# A computational survey of density of states near the Fermi level and volume per atom in crystals that contain tantalum

For 9 crystals that contain tantalum, the density of states near the Fermi level and volume per atom were determined by calculation. The method was LDA and the code was SIESTA. Values of the mean atomic mass are derived from the formula rather than from the calculations. These calculations give no indication of whether each crystal can be synthesised, and some of them have so far been proposed only on paper.

| crystal | DOS within 0.2 eV of the Fermi level (states/eV per atom) | volume per atom (Å³) | mean atomic mass (u) |
|---|---|---|---|
| Ta3W5 (Im-3m) | 0.44 | 15.9 | 182.8 |
| Ta2SiGe (Pmmm) | 0.43 | 15.6 | 115.7 |
| TaIrSi2 (Pmc2_1) | 0.32 | 14.1 | 107.3 |
| TaSbP2I2 (P-6m2) | 0.43 | 25.9 | 103.1 |
| TaWCN (R3m) | 0.32 | 10.5 | 97.7 |
| Ta3Al5 (P4/mmm) | 0.43 | 15.6 | 84.7 |
| Ta3VC4 (Pmmm) | 0.38 | 10.3 | 80.2 |
| Ba2TaIrO6 (P4/mmm) | 0.26 | 13.0 | 74.4 |
| TaVH2S6 (R3) | 0.31 | 14.6 | 42.6 |

A higher mean atomic mass is, for the most part, accompanied by a higher density of states near the Fermi level. TaIrSi2 and Ta3Al5 run counter to this tendency. The mean atomic mass of TaIrSi2 (107.3 u) exceeds that of Ta3Al5 (84.7 u), whereas the density of states near the Fermi level of TaIrSi2 (0.32 states/eV per atom) is lower than that of Ta3Al5 (0.43 states/eV per atom).